The table lists density, volume per atom and band gap for 8 crystals that contain lithium. All values were calculated at the PBEsol level with CP2K 2026.2. Band gaps calculated with PBEsol are usually smaller than measured ones.

```
crystal             structure  density (g/cm³)  volume per atom (Å³)  band gap (eV)
Na3LiC2O6               P-6m2             2.19                 12.36           3.05
LiI                 CsCl type             3.97                 27.97           2.11
K2Li2HfTiN4             I-42m             3.87                 16.07           2.09
BaLiH3       cubic perovskite             3.96                 12.36           2.08
K3LiO2                  Pn-3m             2.27                 19.05           1.58
Cs2LiInBr6              Fm-3m             4.47                 32.24           1.39
KLiBi2O6                  R32             6.55                 14.20           0.23
LiMg2Sc3In2             P-4m2             4.08                 21.35           0.00
```

Of all entries, KLiBi2O6 has the highest density, at 6.55 g/cm³, and Na3LiC2O6 the lowest, at 2.19 g/cm³. Band gap and density tend to move in opposite directions across the table. LiI and K3LiO2 do not follow this tendency. The band gap of LiI is larger (2.11 eV vs. 1.58 eV), yet its density is higher than that of K3LiO2 (3.97 g/cm³ vs. 2.27 g/cm³).